### A table of Debye temperature, longitudinal speed of sound and volume per atom for crystals that contain yttrium

We worked through 10 crystals that contain yttrium in SevenNet, computing the Debye temperature, longitudinal speed of sound and volume per atom of each with SevenNet-l3i5, and the results went into the table below.

| crystal | structure | elastic Debye temperature (K) | longitudinal speed of sound (km/s) | volume per atom (Å³) |
|---|---|---|---|---|
| YB6 | Pm-3m | 565.92 | 8.037 | 9.856 |
| YAl3N4 | Cmmm | 642.88 | 8.336 | 10.005 |
| LaYScAlO6 | R3 | 547.62 | 6.891 | 12.087 |
| Y2ScAlO6 | R3 | 544.32 | 7.340 | 12.435 |
| YSc2InN4 | I4/mmm | 591.78 | 7.377 | 12.835 |
| YSc2In2N5 | Imm2 | 539.46 | 6.819 | 12.851 |
| YSc2In2N5 | Cmcm | 550.78 | 6.854 | 12.863 |
| LuYO3 | P3m1 | 302.65 | 4.970 | 13.330 |
| Y6AlGaN8 | C2/m | 502.36 | 6.882 | 13.414 |
| LuYF6 | P2/m | 385.68 | 5.230 | 14.478 |

LuYF6 stood out with the largest volume per atom of the set, 14.478 Å³, and YB6 with the smallest volume per atom, 9.856 Å³. As a tendency rather than a strict rule, the crystals with the larger volumes per atom had the lower longitudinal speeds of sound. One exception was YSc2InN4 against LaYScAlO6. YSc2InN4 had the larger volume per atom (12.835 Å³ against 12.087 Å³), yet its longitudinal speed of sound was higher, 7.377 km/s against 6.891 km/s. We saw the same thing again with Y6AlGaN8 and YSc2In2N5 (Imm2). Of the two, Y6AlGaN8 had the larger volume per atom (13.414 Å³ versus 12.851 Å³), and still it had the higher longitudinal speed of sound, 6.882 km/s versus 6.819 km/s. For LuYO3 and Y6AlGaN8 the volume per atom was practically the same (13.330 Å³ and 13.414 Å³), while the longitudinal speed of sound was not, with 4.970 km/s for LuYO3 and 6.882 km/s for Y6AlGaN8. Whether each of these crystals can be made was not something these calculations could answer, and some of them exist only on paper.